The table below gives the elastic constant C12, volume per atom and elastic constant C33 of 8 crystals that contain antimony, calculated with PBE in GPAW.

```
crystal    structure  C12 (GPa)  volume per atom (Å³)  C33 (GPa)
KSbS2           R-3m      20.56                  26.5      65.98
Na3Li3Sb2       P3m1      22.51                  24.9      54.77
Al3Sb2P        I-4m2      23.56                  26.7      86.97
InAlSb2          R3m      27.27                  32.9      85.38
GaBSbAs          R3m      36.30                  21.1     177.84
Al2SbP          P3m1      39.49                  25.2     132.70
GaBSbAs         P3m1      52.27                  20.2      91.43
Ni2SbAs        P-6m2     101.97                  16.1     184.48
```

At 101.97 GPa, the elastic constant C12 of Ni2SbAs is the highest in the table. That of KSbS2, at 20.56 GPa, is the lowest. Crystals with a higher elastic constant C33 tend, on the whole, to have a higher elastic constant C12 as well. An exception can be seen in GaBSbAs (R3m), whose elastic constant C33 (177.84 GPa) is higher than that of GaBSbAs (P3m1) (91.43 GPa), while its elastic constant C12 (36.30 GPa) is lower than that of GaBSbAs (P3m1) (52.27 GPa).